I ran SevenNet-0 calculations in SevenNet on 16 point defects in crystals that contain sulfur, and the table below collects their distance to the site's neighbours and change in volume per atom.

| crystal | crystal structure | defect | mean distance to neighbours (Å) | change in volume (%) |
|---|---|---|---|---|
| SrS | rock salt | Ba-doped, cell of 32 atoms | 3.1204 | 1.3 |
| ScTlS2 | P6_3/mmc | As-doped, cell of 32 atoms | 2.7558 | 0.2 |
| Cd3TeSeS | P3m1 | Sb-doped, −1.5% biaxial strain in the (0001) plane, cell of 24 atoms | 2.7466 | 0.2 |
| NiS2 | Pa-3 | 12.5% Sn | 2.6595 | 5.1 |
| Mg3Se2S | P-3m1 | 8.33% Al | 2.6441 | -0.9 |
| Ag3AsS4 | Pmn2_1 | 25% Bi | 2.5734 | 2.1 |
| GaCuHg2S4 | I-4 | 25% Ag | 2.5470 | -1.6 |
| FeAsS | P2_1/c | 8.33% Sn | 2.5229 | 1.3 |
| Zn4HgS5 | R3m | As-doped, cell of 30 atoms | 2.4893 | 0.9 |
| Zn5Se2S3 | R3m | 20% Ga | 2.4809 | 2.7 |
| ZnS | zinc blende | As-doped, cell of 32 atoms | 2.4072 | 1.2 |
| Zn4SeS3 | P3m1 | 16.7% As | 2.4048 | 0.1 |
| Zn6TeSeS4 | P3m1 | 4.17% Al | 2.3471 | 0.4 |
| Zn3SeS2 | P3m1 | P-doped, cell of 24 atoms | 2.3265 | 0.3 |
| TaNbS8 | P422 | 12.5% Se | 2.2922 | 2.7 |
| Ni3S4 | Fd-3m | Cr-doped, cell of 28 atoms | 2.1938 | 1.0 |

Across this table, knowing the change in volume per atom says little about the distance to the site's neighbours. Averaged over the 6 crystals that contain zinc, the distance to the site's neighbours is 2.4093 Å, against 2.6056 Å for the rest.